Calculated band gaps of crystals of space group C2

This table holds calculated values for 14 crystals of space group C2. It gives their band gaps. PBE0@PBE in GPAW was used. The structures come from an earlier relaxation with PBE. Mean atomic mass is fixed by the formula. It is not an output of the calculations.

| crystal | band gap (eV) | mean atomic mass (u) |
|---|---|---|
| Al3As2PO12 | 6.817 | 25.21 |
| Pb6Te3Se2S | 1.561 | 151.33 |
| SiGe3O8 | 6.273 | 31.16 |
| Si3Ge3N8 | 4.947 | 29.59 |
| Li4NbSbO6 | 4.326 | 28.20 |
| Al3SbAs2O12 | 5.775 | 30.25 |
| GaAlAs2 | 2.248 | 61.64 |
| In2AsPO8 | 4.582 | 38.63 |
| Mg2Te3C2O3 | 2.644 | 50.34 |
| Mg2SiSnAs4 | 2.077 | 61.89 |
| Au2AsPO8 | 4.241 | 52.32 |
| Mg2SiSnN4 | 3.943 | 31.43 |
| Na4ZrCO6 | 5.813 | 24.27 |
| K2Hg3Ge2S8 | 3.143 | 72.11 |

The mean atomic mass and the band gap tend to move in opposite directions. A higher mean atomic mass mostly goes with a smaller band gap. The tendency does not hold for SiGe3O8 and Li4NbSbO6. The mean atomic mass of SiGe3O8 is higher (31.16 u, against 28.20 u for Li4NbSbO6). Its band gap is larger (6.273 eV, against 4.326 eV). Compare also K2Hg3Ge2S8 with GaAlAs2. K2Hg3Ge2S8 has the higher mean atomic mass of the two (72.11 u and 61.64 u). Even so, the band gap of K2Hg3Ge2S8 is larger: 3.143 eV, against 2.248 eV for GaAlAs2. Among the crystals, 8 contain oxygen. On average, their band gap is 5.059 eV. The remaining crystals average 2.986 eV.